## Computed net spin moment per atom and work function for a set of films that contain cobalt

The following table holds the net spin moment per atom and work function of 6 films that contain cobalt. The values come from calculations in GPAW with revPBE. Before these calculations, all structures had been relaxed with PBEsol.

```
crystal       crystal structure                     film  net moment per atom (μB)  work function (eV)
Co3Pt2(111)                   –  10 Å, Pt at the surface                     1.107               5.008
Co3Cu(100)               I4/mmm                    7.0 Å                     1.289               3.937
CoCu3(111)           Cu3Au type                    4.1 Å                     0.450               4.017
Fe4Co(100)                    –  11 Å, Fe at the surface                     2.385               3.398
Fe3CoB4(001)                  –   8 Å, Co at the surface                     0.674               4.817
FeCo3(11-20)              P-6m2                    3.7 Å                     2.079               3.052
```

The net spin moment per atom ranges from 0.450 μB for CoCu3(111) to 2.385 μB for Fe4Co(100). The net spin moment per atom and the work function tend to move in opposite directions: where the net spin moment per atom is larger, the work function is mostly smaller. Compared with CoCu3(111), Co3Pt2(111) has a larger net spin moment per atom (1.107 μB against 0.450 μB) but a work function that is larger (5.008 eV against 4.017 eV). This pair runs against the tendency. The mean net spin moment per atom is 1.713 μB among the 3 crystals that contain iron and 0.949 μB among the others.